Computed minimum direct gap, mean nearest-neighbour distance, ionisation energy and electron affinity of selected films that contain cadmium

We report calculated minimum direct gap, mean nearest-neighbour distance, ionisation energy and electron affinity for 6 films that contain cadmium. Calculations used r2SCAN+D3(BJ)-ATM in the unnamed code.

\begin{tabular}{lrrrrrr}
\hline
crystal & crystal structure & film & minimum direct gap (eV) & mean nearest-neighbour distance (Å) & ionisation energy (eV) & electron affinity (eV) \\
\hline
CdGeAs2(110) & I-42d & 16.8 Å & 0.866 & 2.4681 & 5.19 & 4.38 \\
BaCd2As2(10-11) & P-3m1 & 13.9 Å & 0.722 & 2.7988 & 4.49 & 3.76 \\
In4CdSb4S(11-20) & R3m & 9.1 Å & 1.230 & 2.7131 & 4.95 & 3.72 \\
Mg2ZnCd2S5(100) & Imm2 & 4.0 Å & 2.990 & 2.3499 & 6.34 & 3.35 \\
Mg3Cd2O5(010) & Immm & 4.4 Å & 2.255 & 2.1408 & 5.21 & 3.02 \\
CsCd4P3(11-20) & R-3m & 4.3 Å & 1.384 & 2.6377 & 3.34 & 1.95 \\
\hline
\end{tabular}

Crystals with a larger mean nearest-neighbour distance tend to have a smaller minimum direct gap. In4CdSb4S(11-20) deviates from this trend: its mean nearest-neighbour distance (2.7131 Å) exceeds that of CdGeAs2(110) (2.4681 Å), yet its minimum direct gap (1.230 eV) is larger than that of CdGeAs2(110) (0.866 eV). Mg2ZnCd2S5(100) has the largest minimum direct gap in the table (2.990 eV), and BaCd2As2(10-11) has the smallest minimum direct gap (0.722 eV).